Here we consider 9 point defects in crystals that contain platinum and report their maximum atomic spin moment and density of states near the Fermi level, which were calculated at the WC level with FLEUR MaX-R8.1. The geometries were taken from an earlier relaxation with PBEsol.

| crystal | crystal structure | defect | max. spin moment of an atom (μB) | DOS within 0.4 eV of the Fermi level (states/eV per atom) |
|---|---|---|---|---|
| MnPtSb | P4_2/mmc | 25% Cu | 4.0 | 0.50 |
| Mn2PtRuP2 | Pmn2_1 | 25% Co | 3.1 | 0.51 |
| Fe4Ni7Pt5 | Cmm2 | 20% Ir | 3.0 | 1.00 |
| Fe3Pd3Pt2 | P-4m2 | 25% Zn | 3.0 | 0.87 |
| FeNi5Pt2 | P4/mmm | 20% Pd | 2.9 | 1.22 |
| FeNiPt | P3m1 | 25% Cu | 2.7 | 0.97 |
| CoPt | R-3m | 6.25% Zn | 1.9 | 1.09 |
| Co3Ni4Pt | P4/mmm | 25% Cu | 1.7 | 1.19 |
| NiPt3 | Cu3Au type | 16.7% Zn | 0.5 | 1.09 |

The maximum atomic spin moment ranges from 0.5 μB for NiPt3 with 16.7% Zn to 4.0 μB for MnPtSb with 25% Cu. A higher density of states near the Fermi level generally goes along with a smaller maximum atomic spin moment in this set. An example of an exception is provided by FeNi5Pt2 with 20% Pd and NiPt3 with 16.7% Zn. The density of states near the Fermi level is higher for FeNi5Pt2 with 20% Pd (1.22 states/eV per atom) than for NiPt3 with 16.7% Zn (1.09 states/eV per atom), but the maximum atomic spin moment is larger for FeNi5Pt2 with 20% Pd, at 2.9 μB against 0.5 μB.